Computed formation energy and density of states near the Fermi level for a set of crystals that contain silver

This table contains 13 crystals that contain silver. For each, the formation energy and density of states near the Fermi level were calculated with PBE in GPAW.

| crystal | structure | formation energy (eV/atom) | DOS within 0.2 eV of the Fermi level (states/eV per atom) |
|---|---|---|---|
| CuAgGeSe3 | Cm | −0.2196 | 0.2 |
| LiGa2AgSi2 | P-3m1 | 0.1229 | 0.2 |
| AgAs2 | Pnnm | 0.1533 | 0.3 |
| SrAg2Si2 | I4/mmm | −0.3001 | 0.3 |
| Al2NiCu2Ag | P4mm | −0.2318 | 0.3 |
| Al2CuAg | P4/mmm | −0.0809 | 0.4 |
| CuAg5Bi2 | Pmm2 | 0.0836 | 0.4 |
| AgAuSn2 | P-6m2 | −0.0899 | 0.4 |
| La2AgAu4Sn | R-3m | −0.6628 | 0.4 |
| Al2AgS4 | I4/mmm | −0.0532 | 0.5 |
| AgOsS3 | R3c | 0.0459 | 0.7 |
| Ni3AgBi | P-6m2 | 0.3070 | 0.8 |
| TiAgGe | P-62m | −0.1939 | 0.8 |

The table shows no clear relation between the density of states near the Fermi level and the formation energy. In the table, the formation energy of Ni3AgBi (0.3070 eV/atom) is the highest, and that of La2AgAu4Sn (−0.6628 eV/atom) the lowest.